# Calculated band gaps of crystals that contain germanium

This table holds the band gaps that I calculated for 8 crystals that contain germanium. The calculations were done with optB88-vdW in VASP. Before these calculations, I had relaxed the crystal structures with PBE. I derived the mean atomic mass from each formula. It is not a calculated result.

```
crystal	structure	band gap (eV)	mean atomic mass (u)
VSiGe	F222	0.000	50.55
Si3Ge	P2/m	0.515	39.22
Sc5Ge3	P6_3/mcm	0.000	55.33
Ti2Ge3SnO9	P4/mmm	1.425	38.42
Ge3N4	P6_3/m	1.674	39.13
Si6Ge9Sn	P3m1	0.000	58.81
SiGe	Pnma	0.266	50.36
Ni2Pt2Si3Ge	Pm	0.000	83.05
```

I separated the 5 crystals that contain silicon from the rest. Their mean band gap is 0.156 eV, that of the rest 1.033 eV. As a rule, the mean atomic mass is lower where the band gap is larger, though not in every case. Ge3N4 and Ti2Ge3SnO9 are an exception. Ge3N4 has the larger band gap (1.674 eV against 1.425 eV). Yet its mean atomic mass is higher, at 39.13 u against 38.42 u.